The following table collects the band gap, electron affinity and ionisation energy for 13 films with (100) faces. Every entry comes from a calculation with PBE+D4 in CP2K. Keep in mind that the geometries come from an earlier relaxation with PBEsol.

| crystal | crystal structure | film | band gap (eV) | electron affinity (eV) | ionisation energy (eV) |
|---|---|---|---|---|---|
| Ga2O3(100) | C2/m | 11.9 Å | 2.2 | 4.8 | 7.018 |
| SiO2(100) | Pna2_1 | 10.2 Å | 2.7 | 4.3 | 6.973 |
| MgH2(100) | rutile | 20.1 Å | 3.2 | 3.0 | 6.260 |
| CsSrBr3(100) | Pnma | 4.2 Å | 3.7 | 2.4 | 6.086 |
| Zn2HgSeS2(100) | Imm2 | 7.9 Å | 1.6 | 4.2 | 5.737 |
| GaIn2As2N(100) | Imm2 | 3.8 Å | 1.6 | 3.7 | 5.302 |
| In3AsP2(100) | I-4m2 | 8.4 Å | 1.1 | 4.0 | 5.148 |
| Cd3Hg2Te5(100) | I-4m2 | 6.9 Å | 1.3 | 3.7 | 4.997 |
| GaInAs2(100) | – | 12 Å, As at the surface | 0.9 | 4.0 | 4.982 |
| Ga3In3SbAs5(100) | – | 12 Å, Sb at the surface | 1.0 | 3.9 | 4.847 |
| In5Sb2As3(100) | I-4m2 | 4.4 Å | 1.0 | 3.8 | 4.748 |
| Ca4P2O(100) | I4/mmm | 4.5 Å | 1.2 | 1.8 | 3.025 |
| Sr4Sb2O(100) | I4/mmm | 4.9 Å | 0.9 | 2.1 | 2.986 |

The highest ionisation energy in the table belongs to Ga2O3(100) (7.018 eV). The lowest belongs to Sr4Sb2O(100) (2.986 eV). In most rows, the ionisation energy is higher when the band gap is larger. This is a tendency rather than a strict rule. A departure from this is found for CsSrBr3(100) and Ga2O3(100). Although the band gap of CsSrBr3(100) is larger (3.7 eV versus 2.2 eV), its ionisation energy is lower (6.086 eV versus 7.018 eV). Among the crystals, 3 contain antimony. Their ionisation energy averages 4.194 eV, and that of the other crystals averages 5.553 eV.